**Calculated static permittivity, Debye temperature, elastic constant C13 and shear modulus of crystals that contain lanthanum**

Listed in this table are 12 crystals that contain lanthanum, together with their static permittivity, Debye temperature, elastic constant C13 and shear modulus. All values were calculated with PBEsol using VASP.

```
crystal,structure,static relative permittivity,elastic Debye temperature (K),C13 (GPa),shear modulus (GPa)
KLaTe2,R-3m,13,177,18,15.40
LaLuO3,P-6m2,14,314,53,39.31
LaClO,P4/nmm,15,327,58,38.27
La2ZrPbO6,R-3,41,334,43,44.68
La2SeO2,P-3m1,16,344,68,50.98
La2CdSiO6,R-3,26,366,105,43.94
LaVO4,I4_1/amd,12,371,78,34.84
La2SO2,P-3m1,16,373,73,53.44
LaScO3,P-6m2,17,379,52,37.38
LaAlO3,R-3c,27,477,97,65.35
LaNbGe2O8,I-4m2,20,485,119,63.27
LaMg2TaO6,R-3,37,514,93,79.14
```

As a rule, the static permittivity and the shear modulus rise together in this table, although individual crystals may depart from this. An exception is found in La2ZrPbO6 and LaNbGe2O8. The static permittivity of La2ZrPbO6 is higher (41 against 20), but its shear modulus, at 44.68 GPa, is lower than that of LaNbGe2O8, at 63.27 GPa.